Calculated band gaps of crystals of space group C222 that contain oxygen

The table lists 14 crystals of space group C222 that contain oxygen with their band gaps, calculated with r2SCAN in VASP 6.6.1. The crystal structures had been relaxed beforehand with PBE. Unlike the other columns, the mean atomic mass is fixed by the formula.

```
crystal    mean atomic mass (u)  band gap (eV)
Ti2SnO6                   34.49          3.894
ZrHf2TiO8                 52.01          3.358
Zr2GeO6                   39.01          5.017
TaNbCr2O8                 42.15          0.763
ZrHfSi2O8                 37.82          4.123
ZrHfMo2O8                 49.13          0.000
ZrHf2TaO8                 63.10          0.000
ZrHf3O8                   62.89          4.792
ZrTi2NbO8                 33.99          0.000
ZrHf2NbO8                 55.76          0.000
WGe2O6                    47.23          0.000
ZrTi2O6                   31.44          4.071
Hf3TiO8                   59.28          3.397
GePb2O6                   64.78          1.050
```

Split by whether they contain niobium, the crystals give mean band gaps of 0.254 eV (3 crystals) and 2.700 eV (the rest). No clear relation between the band gap and the mean atomic mass is seen in this table.